### Calculated elastic constant C11, mean nearest-neighbour distance, elastic constant C12 and elastic constant C44 of crystals with the bcc structure

For 9 crystals with the bcc structure, the table gives the elastic constant C11, mean nearest-neighbour distance, elastic constant C12 and elastic constant C44 as calculated with EAM in LAMMPS.

| crystal | C11 (GPa) | mean nearest-neighbour distance (Å) | C12 (GPa) | C44 (GPa) |
|---|---|---|---|---|
| Mg | 35.30 | 3.113 | 36.3 | 29.79 |
| Ta | 261.03 | 2.860 | 158.1 | 82.33 |
| Ti | 120.12 | 2.851 | 109.2 | 77.30 |
| Ag | 94.32 | 2.842 | 102.1 | 55.36 |
| Au | 148.75 | 2.820 | 156.7 | 53.33 |
| W | 514.76 | 2.741 | 204.7 | 160.88 |
| Mo | 449.38 | 2.728 | 167.1 | 113.22 |
| Pd | 165.17 | 2.701 | 178.2 | 83.74 |
| Cu | 131.33 | 2.486 | 123.6 | 87.91 |

The mean nearest-neighbour distance is largest for Mg (3.113 Å) and smallest for Cu (2.486 Å). The crystals with a higher elastic constant C44 mostly have a smaller mean nearest-neighbour distance. One exception is Ta, whose elastic constant C44 (82.33 GPa) is higher than that of Au (53.33 GPa) while its mean nearest-neighbour distance (2.860 Å) is larger than that of Au (2.820 Å). W is a further exception: its elastic constant C44 is higher than that of Pd (160.88 GPa vs. 83.74 GPa), yet its mean nearest-neighbour distance is larger than that of Pd (2.741 Å vs. 2.701 Å).